On the volume per atom, elastic constant C11 and elastic constant C12 of crystals of space group R3m

For 13 crystals of space group R3m, volume per atom, elastic constant C11 and elastic constant C12 were calculated with MACE-MPA-0 in MACE and are tabulated below. Only the mean atomic mass is not a calculated quantity, as it is set by the formula.

```
crystal      volume per atom (Å³)  mean atomic mass (u)  C11 (GPa)  C12 (GPa)
NaAgBrCl                     24.8                 61.55         32       24.8
Al2AsP                       21.9                 39.96        152       64.5
NiCu3Ag2Sn2                  16.0                 87.81        133       83.0
Sc3AlGaN5                    10.5                 30.16        413      141.2
HfV4CN4                       9.4                 45.03        371      160.3
CoNiRu2Si8                   14.2                 45.37        191      142.7
NiCu2Ru                      12.4                 71.71        297      134.2
GaIn4Sb5                     34.9                113.78         72       29.3
HfTaSiC                      14.7                 99.88        290      125.3
AlIn4Sb5                     34.8                109.51         71       29.4
VBC2                          8.9                 21.44        283      128.8
ZrVSiN                       13.6                 46.06        171       88.6
InTlP2                       27.3                 95.29         95       49.2
```

With 160.3 GPa, HfV4CN4 tops the table in elastic constant C12. At the bottom is NaAgBrCl, with 24.8 GPa. Broadly, a crystal with a higher elastic constant C12 also has a higher elastic constant C11. One case against the tendency is CoNiRu2Si8 versus NiCu2Ru: elastic constant C12 142.7 GPa against 134.2 GPa, but elastic constant C11 191 GPa against 297 GPa, so the elastic constant C11 of CoNiRu2Si8 is lower. The 3 crystals that contain indium have a mean elastic constant C12 of 36.0 GPa, the others one of 109.3 GPa.